**Calculated Debye temperature, maximum zone-centre phonon frequency without LO shift and shear modulus for crystals of four elements**

Let's look at 13 crystals of four elements. We use LAMMPS with Stillinger-Weber to calculate their Debye temperature, maximum zone-centre phonon frequency without LO shift and shear modulus, and the table sums them up.

| crystal | elastic Debye temperature (K) | max. phonon at Γ, no LO shift (cm⁻¹) | shear modulus (GPa) |
|---|---|---|---|
| ZnCdHg2Te4 (Pmm2) | 163.3 | 257.0 | 16.98 |
| ZnCd2Hg2Te5 (Imm2) | 167.6 | 256.3 | 17.42 |
| Cd3Hg3Te4Se2 (P3m1) | 174.2 | 241.2 | 19.22 |
| Zn2Cd3HgTe6 (Cm) | 185.4 | 259.3 | 19.35 |
| Cd8Te6SeS (Pmm2) | 205.8 | 344.5 | 22.41 |
| Zn2Cd2Te3Se (P3m1) | 213.3 | 291.4 | 22.56 |
| Zn3HgSeS3 (Pm) | 269.2 | 448.6 | 27.54 |
| Cd3Hg2Se3S2 (R3m) | 233.1 | 360.6 | 28.48 |
| Zn10TeSe8S (Cm) | 282.7 | 425.8 | 30.34 |
| Cd5TeSeS3 (R3m) | 272.1 | 367.1 | 32.39 |
| Zn2Cd2SeS3 (Pmm2) | 307.2 | 445.4 | 33.14 |
| Cd5HgSeS5 (P3m1) | 290.3 | 377.1 | 36.40 |
| Zn4CdTeS4 (R3m) | 334.0 | 446.7 | 37.53 |

Debye temperature and shear modulus tend to move together here: a higher Debye temperature usually comes with a higher shear modulus. Not every pair follows it. Zn3HgSeS3 has a Debye temperature of 269.2 K and Cd3Hg2Se3S2 one of 233.1 K, but the shear modulus of Zn3HgSeS3 is 27.54 GPa, which is lower than the 28.48 GPa of Cd3Hg2Se3S2.